## Crystals of space group C2/m: transverse speed of sound and mean nearest-neighbour distance

Listed below are 8 crystals of space group C2/m together with their transverse speed of sound and mean nearest-neighbour distance, each obtained from a SevenNet-0 calculation in SevenNet 0.13.0.

```
crystal       transverse speed of sound (km/s)  mean nearest-neighbour distance (Å)
NaBiO3                                    2.03                                2.208
Zn4Te2SeS                                 1.85                                2.699
ScInO3                                    2.44                                2.070
Mg5HgO6                                   3.24                                2.128
W3Mo2Si10                                 2.69                                2.608
Sr2ZrHfO6                                 3.60                                2.180
Al4SnO8                                   4.29                                1.838
Mg2Zn2SiSnO8                              3.39                                1.924
```

There is a general tendency for the mean nearest-neighbour distance to be smaller where the transverse speed of sound is higher, although the pattern is not strict. One departure from the trend involves Sr2ZrHfO6 and ScInO3. The transverse speed of sound is 3.60 km/s for Sr2ZrHfO6 and 2.44 km/s for ScInO3, whereas the mean nearest-neighbour distance is 2.180 Å and 2.070 Å respectively, so the mean nearest-neighbour distance of Sr2ZrHfO6 is larger despite its higher transverse speed of sound. The transverse speed of sound ranges from 1.85 km/s for Zn4Te2SeS up to 4.29 km/s for Al4SnO8.